**Calculated lattice parameter a, band gap, shear modulus and elastic constant C33 of crystals of space group P3m1 that contain sulfur**

The values below are lattice parameter a, band gap, shear modulus and elastic constant C33 of 15 crystals of space group P3m1 that contain sulfur, computed with PBE as implemented in the unnamed code.

| crystal | a (Å) | band gap (eV) | shear modulus (GPa) | C33 (GPa) |
|---|---|---|---|---|
| CdHg2S3 | 4.224 | 0.00 | 16.0 | 82.91 |
| Mg6TeSe4S | 4.280 | 1.53 | 15.3 | 66.92 |
| MgZn2S3 | 3.906 | 2.23 | 26.9 | 117.90 |
| Zn3TeS2 | 4.027 | 0.24 | 28.0 | 112.38 |
| ZnCd5SeS5 | 4.161 | 0.72 | 17.9 | 92.86 |
| CaTiSO2 | 3.594 | 1.35 | 43.5 | 180.32 |
| Be2CdHgS4 | 3.770 | 1.13 | 27.6 | 166.26 |
| Zn6TeSe4S | 4.069 | 0.34 | 26.2 | 109.67 |
| MgZnSeS | 4.033 | 1.66 | 21.5 | 102.17 |
| Zn2Cd4TeS5 | 4.166 | 0.26 | 19.6 | 94.12 |
| Cd3HgSeS3 | 4.250 | 0.33 | 16.3 | 83.05 |
| Ca2CdHgS4 | 4.352 | 0.88 | 9.0 | 64.49 |
| ZnBe2Cd3Se5S | 4.016 | 0.70 | 20.8 | 122.58 |
| Be3HgSeS3 | 3.646 | 1.22 | 41.5 | 182.79 |
| Zn2Hg2SeS3 | 4.058 | 0.00 | 20.2 | 108.59 |

Most crystals with a higher shear modulus also show a higher elastic constant C33, although the pattern is not strict. Compare Zn3TeS2 and ZnBe2Cd3Se5S: the shear modulus is 28.0 GPa for Zn3TeS2 and 20.8 GPa for ZnBe2Cd3Se5S, yet the elastic constant C33 of Zn3TeS2, 112.38 GPa, is lower than that of ZnBe2Cd3Se5S, 122.58 GPa. The mean shear modulus is 18.2 GPa among the 7 crystals that contain cadmium and 27.9 GPa among the others. Whether each of these crystals can be made is not shown by calculations of this kind. Some of them exist only on paper.